Mean nearest-neighbour distance, ionisation energy, band gap and surface energy for a set of films that contain selenium

We calculated the mean nearest-neighbour distance, ionisation energy, band gap and surface energy of 8 films that contain selenium with PBE, using GPAW, and collected the results in the table below.

```
crystal               crystal structure    film  mean nearest-neighbour distance (Å)  ionisation energy (eV)  band gap (eV)  surface energy (J/m²)
GeSe2(110)                        I-42d  12.9 Å                                 2.35                     6.1          1.450                  0.401
GaCuTeSe(010)                        Cc   4.2 Å                                 2.43                     5.3          1.485                  0.243
Mg3Cd3Te2SeS3(10-10)               P31m  19.5 Å                                 2.54                     5.9          1.501                  0.236
TeSe(100)                            C2  16.5 Å                                 2.56                     5.3          0.613                  0.347
Ge5Te3SeS(010)                       Cm   8.2 Å                                 2.63                     4.9          0.849                  0.201
CdSe(110)                   zinc blende  13.2 Å                                 2.64                     5.7          1.117                  0.270
YPbPSe(110)                      P4/mmm   8.9 Å                                 2.85                     3.4          0.147                  0.378
Pb3TeSeS(010)                      Imm2   9.5 Å                                 2.95                     4.6          0.809                  0.163
```

The band gap and the ionisation energy mostly move together here. A crystal with a larger band gap usually also has a higher ionisation energy. For GaCuTeSe(010) against CdSe(110) it works the other way: the larger band gap belongs to GaCuTeSe(010) (1.485 eV against 1.117 eV), but the ionisation energy of GaCuTeSe(010) is lower (5.3 eV against 5.7 eV). Of all the crystals listed, Mg3Cd3Te2SeS3(10-10) has the largest band gap at 1.501 eV, while YPbPSe(110) has the smallest at 0.147 eV.